# Crystals that contain chromium and their calculated mean nearest-neighbour distance, density and formation energy

The following table covers 10 crystals that contain chromium. Their mean nearest-neighbour distance, density and formation energy are not measured values but results of OFR2 calculations that I carried out with VASP. The column of mean atomic masses is derived from the formulas alone.

```
crystal,structure,mean nearest-neighbour distance (Å),mean atomic mass (u),density (g/cm³),formation energy (eV/atom)
Nb2CrMo3,R-3m,2.678,87.61,9.1,0.09
Ti2Cr2C3,C2/m,1.990,33.68,5.4,-0.61
Cr2Mo2C3,C2/m,1.994,47.42,7.5,-0.07
Nb2Cr3Mo,R-3m,2.609,72.96,8.4,0.05
VCrNi8,P4/m,2.445,57.25,9.0,-0.09
NbCr2,cubic Laves,2.566,65.63,8.1,0.00
Cr2N,P-31m,1.909,39.33,6.9,-0.44
Cr2Al2C3,C2/m,1.967,27.71,4.4,0.10
V2CrFe,Heusler,2.471,52.43,7.5,-0.17
NbCrMo,Imma,2.642,80.28,8.8,0.08
```

Of the crystals in the table, Nb2CrMo3 has the largest mean nearest-neighbour distance (2.678 Å) and Cr2N the smallest (1.909 Å). A larger mean nearest-neighbour distance usually goes together with a higher mean atomic mass in this table. The tendency does not hold for Ti2Cr2C3 and Cr2N. The mean nearest-neighbour distance is 1.990 Å for Ti2Cr2C3 and 1.909 Å for Cr2N, so it is larger for Ti2Cr2C3, whereas the mean atomic mass of Ti2Cr2C3 (33.68 u) is lower than that of Cr2N (39.33 u).